## A survey of ionisation energy, minimum direct gap and electron affinity in films that contain germanium

For 14 films that contain germanium we collect here the ionisation energy, minimum direct gap and electron affinity, obtained from calculations with LAK in VASP 6.6.1. The crystal structures had been relaxed beforehand with r2SCAN.

```
crystal            crystal structure              film  ionisation energy (eV)  minimum direct gap (eV)  electron affinity (eV)
Li2GeO3(100)                  Cmc2_1             4.8 Å                     6.4                      4.5                     1.9
BaGeO3(001)               P2_12_12_1            19.3 Å                     5.5                      4.1                     1.4
MgGeO3(001)                     Pnma             5.0 Å                     6.5                      3.0                     3.6
GeO2(100)                       Pbcn             8.6 Å                     8.8                      2.8                     6.2
TiGeO4(010)                     Cmmm             6.5 Å                     8.3                      2.4                     5.9
HfGeO4(010)                     Cmmm            13.3 Å                     7.7                      2.2                     5.5
Ge2SnO6(001)                    C2/c            10.6 Å                     7.5                      2.0                     5.6
Si5Ge(100)                      Imm2   7.8 Å, H-capped                     4.9                      1.8                     3.2
Ge6TeSe5(010)                     Cm            11.9 Å                     5.1                      1.3                     4.0
Ge2SnTe2Se(11-20)               P3m1             4.2 Å                     4.9                      1.3                     3.8
GeSnTeSe(11-20)                  R3m             6.3 Å                     4.8                      1.1                     4.1
Si2Ge3Sn(010)                   Imm2  18.2 Å, H-capped                     4.3                      1.0                     3.3
GeTe(11-20)                      R3m            10.4 Å                     4.8                      0.9                     4.0
Ge2BiSbTe5(010)                   Cm            12.1 Å                     4.5                      0.7                     3.9
```

- Of the crystals in the table, Li2GeO3(100) has the largest minimum direct gap, at 4.5 eV, and Ge2BiSbTe5(010) the smallest, at 0.7 eV.
- As a rule, crystals with a larger minimum direct gap also tend to have a higher ionisation energy, though the tendency is not strict.
- A counterexample is provided by Li2GeO3(100) and TiGeO4(010). With a minimum direct gap of 4.5 eV, Li2GeO3(100) lies above TiGeO4(010) at 2.4 eV, but its ionisation energy, at 6.4 eV, is lower than the 8.3 eV found for TiGeO4(010).
- Averaged over the 7 crystals that contain oxygen, the minimum direct gap is 3.0 eV, compared with 1.2 eV for the remaining ones.